## Notes on maximum shift of a host atom and outward shift of the neighbours in point defects in crystals that contain boron

Calculated maximum shift of a host atom and outward shift of the neighbours for 14 point defects in crystals that contain boron (MACE-MPA-0, MACE 0.3.16).

```
crystal   crystal structure                                             defect  max. shift of a host atom (Å)  mean outward shift of neighbours (Å)
B3AsP2                 P3m1                       As vacancy, cell of 23 atoms                          0.346                                   0.3
BaTiB2O6                R-3                        B vacancy, cell of 29 atoms                          0.315                                   0.1
TiB                    Pnma                       Ti vacancy, cell of 31 atoms                          0.101                                   0.0
Al2FeB6                C2/m          B vacancy (site 2 of 3), cell of 26 atoms                          0.304                                   0.0
RbMgBO3            P6_3/mmc                       Rb vacancy, cell of 35 atoms                          0.161                                  −0.1
GaBP2                  P3m1   P-on-Ga antisite (site 1 of 2), cell of 32 atoms                          0.110                                   0.0
B3P2N                  Imm2                  B-on-P antisite, cell of 30 atoms                          0.169                                  −0.1
AlBSbN                 P3m1                       Al vacancy, cell of 35 atoms                          0.370                                   0.4
Zn3BN3               P4/mmm                        B vacancy, cell of 27 atoms                          0.439                                   0.4
Fe2B                 I4/mcm                 B-on-Fe antisite, cell of 24 atoms                          0.176                                   0.0
Ni2B                 I4/mcm                        B vacancy, cell of 23 atoms                          0.038                                   0.0
ZrTaB4               P6/mmm                       Ta vacancy, cell of 23 atoms                          0.023                                   0.0
Co3NiB2                Cmmm  Ni-on-Co antisite (site 3 of 3), cell of 36 atoms                          0.030                                   0.0
Al4BAs5                 R3m         As vacancy (site 2 of 5), cell of 29 atoms                          0.761                                   0.6
```

Of all entries, the As vacancy in Al4BAs5 shows the largest maximum shift of a host atom (0.761 Å) and the Ta vacancy in ZrTaB4 the smallest (0.023 Å). Where the outward shift of the neighbours is larger, the maximum shift of a host atom tends to be larger as well. Compare the Ta vacancy in ZrTaB4 with the Rb vacancy in RbMgBO3: the Ta vacancy in ZrTaB4 has the larger outward shift of the neighbours (0.0 Å against −0.1 Å) but the smaller maximum shift of a host atom (0.023 Å against 0.161 Å). The Ni-on-Co antisite in Co3NiB2 and the B-on-P antisite in B3P2N also go against the trend. The Ni-on-Co antisite in Co3NiB2 has the larger outward shift of the neighbours (0.0 Å against −0.1 Å), yet its maximum shift of a host atom is smaller (0.030 Å against 0.169 Å).